# Computed band gaps for crystals that contain selenium

We calculated the band gaps of 8 crystals that contain selenium with LDA, using GPAW, and collected the results in the table below. Relaxation of the structures was done separately, with HSE06. Unlike the other columns, the mean atomic mass needs no calculation. The formula gives it.

```
crystal	mean atomic mass (u)	band gap (eV)
MgSe (P4_2/mnm)	52	2.37
SrAlGaSe4 (P4/nbm)	71	1.69
GeSe2 (P3_121)	77	1.15
Zn2AlAgSe4 (I-42m)	73	0.86
RhSbSe (P2_13)	101	0.71
SnPbSe2 (R3m)	121	0.52
Pb3TeSe2 (P2/m)	151	0.19
GaCdSbSe (R3m)	96	0.00
```

The range of band gap runs from 0.00 eV for GaCdSbSe up to 2.37 eV for MgSe. As a rule, a higher mean atomic mass comes with a smaller band gap here, with some exceptions. SnPbSe2 and GaCdSbSe are an exception. SnPbSe2 has a higher mean atomic mass than GaCdSbSe (121 u and 96 u), but a larger band gap (0.52 eV and 0.00 eV).